## Crystals of three elements and their effective hole mass, elastic constant C33, elastic constant C13 and elastic constant C44

The table lists the effective hole mass, elastic constant C33, elastic constant C13 and elastic constant C44 of 13 crystals of three elements. All values were calculated with GFN1-xTB in tblite.

```
crystal          hole mass (mₑ)  C33 (GPa)  C13 (GPa)  C44 (GPa)
W2SeS3 (P3m1)              0.71         84      13.95       14.0
Si9SnC2 (P3)               0.96        214      62.47       40.4
TiGe3C4 (P3m1)             0.86        276      86.48       57.9
Ge5PbC6 (P3m1)             0.89        328      69.09       79.4
Si5CN8 (I-4)               2.34        362     179.70      137.1
Si3GeC4 (P3m1)             0.95        426      81.28      107.8
Si5SnC6 (P31m)             1.06        435      81.08       94.2
Si5SnC6 (R3)               1.04        436      80.24       95.5
B6As5N (P31m)              0.33        461      46.15      122.4
Si5SnN8 (R-3m)             0.74        499     119.04      172.0
GeSnC14 (P-4m2)            0.51        614     249.00      264.5
GeSnC14 (P-42m)            0.52        614     251.80      263.5
GaB4N5 (R3m)               2.78        626     123.48      187.0
```

There is no clear tendency linking the elastic constant C44 to the effective hole mass here.